Crystals that contain silicon: calculated mean nearest-neighbour distance, net spin moment per atom and formation energy

For 10 crystals that contain silicon, the table gives the mean nearest-neighbour distance, net spin moment per atom and formation energy as we calculate them with PBEsol, using VASP. The column of mean atomic masses needs no calculation, since the formula fixes it.

| crystal | structure | mean nearest-neighbour distance (Å) | net moment per atom (μB) | mean atomic mass (u) | formation energy (eV/atom) |
|---|---|---|---|---|---|
| La4Mn3FeSi4 | Pmm2 | 2.573 | 0.441 | 74.05 | −0.54 |
| VWSi | half-Heusler | 2.532 | 0.319 | 87.62 | 0.56 |
| GdScSi4 | I-4m2 | 2.522 | 1.140 | 52.42 | −0.55 |
| CrCo2Si | Heusler | 2.410 | 1.000 | 49.49 | −0.36 |
| FeWSi2 | Amm2 | 2.393 | 0.216 | 73.96 | −0.11 |
| Co5Pt3SiGe3 | P3m1 | 2.385 | 0.142 | 93.82 | −0.28 |
| ZrCo3Ni3Si6 | Cmm2 | 2.360 | 0.033 | 47.12 | −0.67 |
| BaMnWSiO6 | F-43m | 2.118 | 0.383 | 50.02 | −1.81 |
| Mg3CoSi2O8 | Pmc2_1 | 1.762 | 0.214 | 22.57 | −2.56 |
| VSi2BiO8 | I-4m2 | 1.726 | 0.053 | 37.01 | −2.10 |

Of all entries, GdScSi4 shows the largest net spin moment per atom (1.140 μB) and ZrCo3Ni3Si6 the smallest net spin moment per atom (0.033 μB). We see mean nearest-neighbour distance and net spin moment per atom move together in most rows: a crystal with a larger mean nearest-neighbour distance usually has a larger net spin moment per atom.

La4Mn3FeSi4 and GdScSi4 go against this tendency: La4Mn3FeSi4 has the larger mean nearest-neighbour distance (2.573 Å against 2.522 Å), yet its net spin moment per atom is smaller, 0.441 μB against 1.140 μB. Likewise, VWSi shows the larger mean nearest-neighbour distance (2.532 Å, compared with 2.410 Å for CrCo2Si), while its net spin moment per atom is smaller: 0.319 μB against 1.000 μB for CrCo2Si. We find nearly the same mean nearest-neighbour distance for CrCo2Si and FeWSi2, 2.410 Å and 2.393 Å, while their values of net spin moment per atom, 1.000 μB and 0.216 μB, differ clearly.